### Computed density of states near the Fermi level and formation energy of crystals that contain tantalum

Using Quantum ESPRESSO with PBEsol, we calculated the density of states near the Fermi level and formation energy of 16 crystals that contain tantalum. Here are the numbers. The mean atomic mass is not a calculated result. It follows directly from the formula.

```
crystal	structure	DOS within 0.2 eV of the Fermi level (states/eV per atom)	mean atomic mass (u)	formation energy (eV/atom)
TaNb2P3	I4/mmm	0.8	77	-0.6307
TaMn2Al	Heusler	0.8	79	-0.3130
MgTaZnRe	F-43m	0.5	114	0.1477
TaNbO4	Cmmm	0.5	56	-2.6485
TaWMo	Fmm2	0.5	154	-0.0816
Na2TaOsO6	R-3	0.4	51	-2.0116
TiTa2N3	I4/mmm	0.4	75	-1.3996
ZrTaSi2	Pmc2_1	0.4	82	-0.7372
ScTaSbP	P-6m2	0.4	95	-0.8364
Ta2GaC	P6_3/mmc	0.4	111	-0.5869
Zr2HfTa2N5	R-3m	0.3	79	-1.6311
Hf2Ta3C5	Immm	0.3	96	-0.8425
HfTa2NbC4	I4/mmm	0.3	85	-0.7722
ZrTaCN	R-3m	0.3	75	-1.2240
BaCaTa2O6	P4/mmm	0.2	64	-2.9262
Hf2TaC3	P-3m1	0.2	96	-0.9463
```

Looking at the formation energy, MgTaZnRe comes out on top with 0.1477 eV/atom, and BaCaTa2O6 comes last with -2.9262 eV/atom. There is a tendency for a higher mean atomic mass to come with a higher formation energy, with some exceptions. One exception is Hf2Ta3C5 compared with TaMn2Al: Hf2Ta3C5 has the higher mean atomic mass of the two (96 u against 79 u), yet its formation energy is lower (-0.8425 eV/atom against -0.3130 eV/atom). The mean formation energy is -2.5288 eV/atom for the group of 3 crystals that contain oxygen, against -0.7580 eV/atom outside that group.